Results for crystals of space group P4/mmm: Fermi velocity and density of states near the Fermi level

We calculated the Fermi velocity and density of states near the Fermi level of 6 crystals of space group P4/mmm with PBE+SOC, using FLEUR MaX-R8.1, and collect the results here. All calculations start from structures relaxed with PBE. Unlike the other columns, the mean atomic mass is taken from the formula rather than calculated.

```
crystal  mean atomic mass (u)  mean Fermi velocity (×10⁵ m/s)  DOS within 0.2 eV of the Fermi level (states/eV per atom)
LiHgO                    74.5                             8.7                                                       0.21
Hf2SN                   100.8                             8.0                                                       0.52
Zr2SN                    57.1                             7.8                                                       0.55
LiInO                    45.9                             7.5                                                       0.16
NaInO                    51.3                             5.2                                                       0.22
AlGaCo2                  53.6                             2.5                                                       0.53
```

If you sort the crystals by Fermi velocity, the mean atomic mass mostly increases along with it, though a few crystals break the pattern. Compare LiInO and AlGaCo2. The Fermi velocity is higher for LiInO (7.5 ×10⁵ m/s against 2.5 ×10⁵ m/s), but the mean atomic mass of LiInO is lower (45.9 u against 53.6 u), contrary to the trend. The Fermi velocity spans from 2.5 ×10⁵ m/s for AlGaCo2 to 8.7 ×10⁵ m/s for LiHgO.